Results for crystals that contain lithium: band gaps

For 6 crystals that contain lithium, the table reports the band gaps as calculated with PBEsol in VASP 6.6.1. The mean atomic mass listed here derives from the formula and needs no calculation.

\begin{tabular}{lrrr}
\hline
crystal & structure & band gap (eV) & mean atomic mass (u) \\
\hline
Li2CdSi2Sn & R3m & 0.000 & 50.2 \\
Li3Ag3BrCl5 & P3m1 & 1.410 & 50.1 \\
LiHg & CsCl type & 0.000 & 103.8 \\
LiGa2Ir & Heusler & 0.000 & 84.7 \\
Li2AlGaC2 & P-4m2 & 0.835 & 22.4 \\
NaLi3Ge8N12 & Cm & 2.688 & 33.0 \\
\hline
\end{tabular}

The mean atomic mass and the band gap mostly run in opposite directions: a higher mean atomic mass usually comes with a smaller band gap. Compared with Li2AlGaC2, Li3Ag3BrCl5 has a higher mean atomic mass (50.1 u against 22.4 u) and still a band gap that is larger (1.410 eV against 0.835 eV).

PBEsol usually gives band gaps smaller than the measured values.